## Computed density and maximum zone-centre phonon frequency without LO shift of crystals of two elements

Here we list density and maximum zone-centre phonon frequency without LO shift for 10 crystals of two elements. The calculations used r2SCAN and were run in the unnamed plane-wave code. Unlike the other values, the mean atomic mass does not come from the calculations. It is fixed by the formula.

| crystal | density (g/cm³) | max. phonon at Γ, no LO shift (cm⁻¹) | mean atomic mass (u) |
|---|---|---|---|
| SrC2 (I4/mmm) | 3.24 | 1907 | 37.2 |
| SiGe (R3m) | 3.91 | 470 | 50.4 |
| RuSi2 (fluorite) | 5.84 | 263 | 52.4 |
| Cu2Rh (CdI2 type) | 10.26 | 248 | 76.7 |
| NiRu (P4/mmm) | 11.01 | 236 | 79.9 |
| Si5Sn7 (C2) | 4.75 | 414 | 80.9 |
| ZnTe (P6_422) | 6.18 | 190 | 96.5 |
| CaI2 (Pnnm) | 3.90 | 191 | 98.0 |
| Ag3Rh (P-6m2) | 10.89 | 191 | 106.6 |
| WMo3 (Fm-3m) | 12.47 | 231 | 117.9 |

The highest maximum zone-centre phonon frequency without LO shift belongs to SrC2 (1907 cm⁻¹). The lowest maximum zone-centre phonon frequency without LO shift belongs to ZnTe (190 cm⁻¹). As a rule of thumb, a higher maximum zone-centre phonon frequency without LO shift comes with a lower mean atomic mass in this table. Some crystals do not follow it. One exception is WMo3. It has a higher maximum zone-centre phonon frequency without LO shift than ZnTe (231 cm⁻¹ against 190 cm⁻¹), but its mean atomic mass is higher (117.9 u against 96.5 u). Si5Sn7 and Cu2Rh are another exception. Si5Sn7 has the higher maximum zone-centre phonon frequency without LO shift (414 cm⁻¹ against 248 cm⁻¹), but its mean atomic mass is higher: 80.9 u against 76.7 u.